Computed gap between filled and empty levels, outward shift of the neighbours and maximum shift of a host atom for a set of point defects in crystals that contain magnesium

Calculations with r2SCAN in the unnamed code supply the gap between filled and empty levels, outward shift of the neighbours and maximum shift of a host atom of the 13 point defects in crystals that contain magnesium shown below.

```json
[
  {"crystal": "Mg4HfTiO8", "crystal structure": "C2/m", "defect": "Ti-on-Mg antisite (4-fold site), cell of 28 atoms", "gap between filled and empty levels (eV)": 0.00, "mean outward shift of neighbours (Å)": -0.14, "max. shift of a host atom (Å)": 0.17},
  {"crystal": "MgZn6Te7", "crystal structure": "R3m", "defect": "Zn vacancy (site 6 of 6), cell of 41 atoms", "gap between filled and empty levels (eV)": 0.00, "mean outward shift of neighbours (Å)": -0.13, "max. shift of a host atom (Å)": 0.13},
  {"crystal": "Mg2ZrTiS6", "crystal structure": "R3", "defect": "Mg-on-Zr antisite, cell of 40 atoms", "gap between filled and empty levels (eV)": 0.00, "mean outward shift of neighbours (Å)": 0.02, "max. shift of a host atom (Å)": 0.13},
  {"crystal": "Mg2TeS", "crystal structure": "P3m1", "defect": "Mg vacancy (next to 1 S and 3 Te), cell of 35 atoms", "gap between filled and empty levels (eV)": 0.00, "mean outward shift of neighbours (Å)": -0.22, "max. shift of a host atom (Å)": 0.32},
  {"crystal": "Mg4Hg2Te3Se3", "crystal structure": "P3m1", "defect": "Te-on-Se antisite (site 1 of 3), cell of 48 atoms", "gap between filled and empty levels (eV)": 0.21, "mean outward shift of neighbours (Å)": 0.12, "max. shift of a host atom (Å)": 0.28},
  {"crystal": "MgS", "crystal structure": "P3m1", "defect": "Mg vacancy (site 6 of 8), cell of 63 atoms", "gap between filled and empty levels (eV)": 0.43, "mean outward shift of neighbours (Å)": 0.22, "max. shift of a host atom (Å)": 0.32},
  {"crystal": "MgSn2Pb2Se5", "crystal structure": "Imm2", "defect": "Se-on-Pb antisite (site 2 of 2), cell of 30 atoms", "gap between filled and empty levels (eV)": 0.47, "mean outward shift of neighbours (Å)": 0.06, "max. shift of a host atom (Å)": 0.48},
  {"crystal": "Mg2SnS3", "crystal structure": "Immm", "defect": "S vacancy (site 1 of 2), cell of 29 atoms", "gap between filled and empty levels (eV)": 0.66, "mean outward shift of neighbours (Å)": 0.03, "max. shift of a host atom (Å)": 0.40},
  {"crystal": "MgZnTe2", "crystal structure": "R3m", "defect": "Te-on-Zn antisite (site 2 of 2), cell of 32 atoms", "gap between filled and empty levels (eV)": 0.72, "mean outward shift of neighbours (Å)": 0.28, "max. shift of a host atom (Å)": 0.37},
  {"crystal": "MgSnO2", "crystal structure": "P2_1/m", "defect": "Sn vacancy, cell of 31 atoms", "gap between filled and empty levels (eV)": 0.78, "mean outward shift of neighbours (Å)": 0.21, "max. shift of a host atom (Å)": 0.63},
  {"crystal": "MgZnSiO4", "crystal structure": "Imma", "defect": "Si-on-Mg antisite, cell of 28 atoms", "gap between filled and empty levels (eV)": 1.29, "mean outward shift of neighbours (Å)": 0.01, "max. shift of a host atom (Å)": 0.41},
  {"crystal": "MgZnCd2S4", "crystal structure": "P3m1", "defect": "S vacancy (next to 3 Cd and 1 Zn), cell of 31 atoms", "gap between filled and empty levels (eV)": 1.81, "mean outward shift of neighbours (Å)": -0.24, "max. shift of a host atom (Å)": 0.49},
  {"crystal": "Mg2ZnCdO4", "crystal structure": "Pmm2", "defect": "O vacancy (site 2 of 4), cell of 31 atoms", "gap between filled and empty levels (eV)": 2.41, "mean outward shift of neighbours (Å)": -0.02, "max. shift of a host atom (Å)": 0.36}
]
```

A tendency is apparent: the gap between filled and empty levels is mostly larger in those crystals where the maximum shift of a host atom is larger. The tendency does not hold for the Se-on-Pb antisite in MgSn2Pb2Se5 and the O vacancy in Mg2ZnCdO4. With a maximum shift of a host atom of 0.48 Å, the Se-on-Pb antisite in MgSn2Pb2Se5 lies above the O vacancy in Mg2ZnCdO4 at 0.36 Å, yet the gap between filled and empty levels of the Se-on-Pb antisite in MgSn2Pb2Se5 is smaller, with 0.47 eV against 2.41 eV. A mean maximum shift of a host atom of 0.50 Å is found for the 3 crystals that contain tin, and one of 0.30 Å for all other crystals in the table.